# Crystals that contain lead: elastic constant C33, elastic constant C12 and Poisson's ratio

Using SevenNet with SevenNet-0, the elastic constant C33, elastic constant C12 and Poisson's ratio were calculated for 15 crystals that contain lead. The table shows the results.

```
crystal     structure  C33 (GPa)  C12 (GPa)  Poisson's ratio
Li2Ta2PbO7     I4/mmm      91.12         96             0.24
Ba2Sn3PbO9     P4/mmm     251.73         86             0.26
GePb3Se4       P4/mmm     107.96         49             0.28
Al2SnPbO6          R3     233.82        115             0.30
SnPb3S4        P4/mmm     110.52         52             0.31
SnPb3Se4       P4/mmm      98.71         46             0.31
MgPbSe2          R-3m     114.49         40             0.31
Ni3SnPbS2        R-3m      59.71         48             0.33
Pb2ClF3           R3m      51.24         28             0.33
ZrNbPb2O6      P4/mmm     291.28        151             0.34
Si5Sn2Pb        P-42m      69.48         49             0.37
PtPb2            P31m      31.12         35             0.39
ZnAg2PbS4       I-42m      61.59         55             0.44
PbBi           P4/mmm      47.24         39             0.44
Cu5Pb2O6        P-31m     130.26         93             0.45
```

On the whole, the elastic constant C33 is higher where the elastic constant C12 is higher. Compare ZnAg2PbS4 with MgPbSe2. The elastic constant C12 of ZnAg2PbS4 is higher (55 GPa against 40 GPa), while its elastic constant C33 is lower (61.59 GPa against 114.49 GPa). Grouping the crystals helps here: the 5 that contain oxygen have a mean elastic constant C12 of 108 GPa, the rest a mean of 44 GPa.